The table below lists lattice parameter a and lattice parameter b for 13 crystals of space group I2_12_12_1 that contain sulfur, calculated with r2SCAN in VASP.

| crystal | a (Å) | b (Å) |
|---|---|---|
| CuBSeS | 5.03 | 5.240 |
| PtSeS | 5.02 | 5.463 |
| InCuSeS | 5.65 | 5.662 |
| TiSeS | 5.65 | 5.731 |
| GeSeS | 5.71 | 5.915 |
| AlAgSeS | 5.76 | 5.953 |
| GaAgSeS | 5.76 | 5.981 |
| Cd2SeS | 6.01 | 6.011 |
| InAgSeS | 5.93 | 6.089 |
| SnSeS | 5.92 | 6.101 |
| GaAgTeS | 5.86 | 6.279 |
| ScAgTeS | 6.02 | 6.283 |
| HfSnS4 | 7.11 | 7.130 |

Lattice parameter a is largest for HfSnS4 (7.11 Å) and smallest for PtSeS (5.02 Å). The table shows a tendency for lattice parameter b to be larger where lattice parameter a is larger. Compare Cd2SeS and GaAgTeS: Cd2SeS has the larger lattice parameter a (6.01 Å, 5.86 Å), yet its lattice parameter b of 6.011 Å is smaller than that of GaAgTeS, 6.279 Å. The 10 entries that contain selenium have an average lattice parameter a of 5.64 Å, compared with 6.33 Å for all other entries.

Calculations like these say nothing about whether every crystal here can be made, and some are known only on paper.